# Computed lattice parameter c, static permittivity, mean nearest-neighbour distance and refractive index of crystals of space group Cm that contain tellurium

We calculated lattice parameter c, static permittivity, mean nearest-neighbour distance and refractive index for 14 crystals of space group Cm that contain tellurium with r2SCAN in the unnamed code, and the results are collected in the table below.

```
crystal      c (Å)  static relative permittivity  mean nearest-neighbour distance (Å)  long-wavelength refractive index
Mg4BeCdTe6    7.34                          8.08                               2.6584                              2.37
Zn3Be3TeSe5   6.77                          8.99                               2.3191                              2.50
MgCdTe2       7.96                          8.79                               2.8072                              2.46
Mg2ZnHgTeS3   7.03                         10.41                               2.4392                              2.39
AlGa3Te2S4    7.12                          8.20                               2.3458                              2.38
Mg3Be2CdTe6   7.25                          8.43                               2.6005                              2.44
Mg2Cd2Te3S    7.73                          8.85                               2.6558                              2.42
Mg2ZnHgTe3S   7.53                         11.18                               2.5391                              2.60
GaIn3Te2S4    7.43                          8.27                               2.4518                              2.34
Mg2Cd2TeS3    7.24                          8.16                               2.5213                              2.24
Ga3InTe2S4    7.40                          8.47                               2.3750                              2.39
MgCdTeS       7.50                          8.64                               2.5709                              2.34
Ga4Te2Se3S    7.30                          8.72                               2.4140                              2.48
Ga4Te2SeS3    7.18                          8.53                               2.3687                              2.44
```

The highest static permittivity in the table belongs to Mg2ZnHgTe3S, at 11.18, and the lowest to Mg4BeCdTe6, at 8.08. In most cases a higher static permittivity goes along with a higher refractive index. Mg2ZnHgTeS3 and Ga4Te2Se3S are a case where it does not hold. Mg2ZnHgTeS3 has 10.41 for static permittivity and Ga4Te2Se3S has 8.72, yet the refractive index of Mg2ZnHgTeS3 is lower, at 2.39 against 2.48. A further case is MgCdTeS. With 8.64, it has the higher static permittivity compared with 8.43 for Mg3Be2CdTe6, yet its refractive index of 2.34 is lower than the 2.44 found for Mg3Be2CdTe6. Averaged over the 3 crystals that contain zinc, the static permittivity is 10.19. The others average 8.47.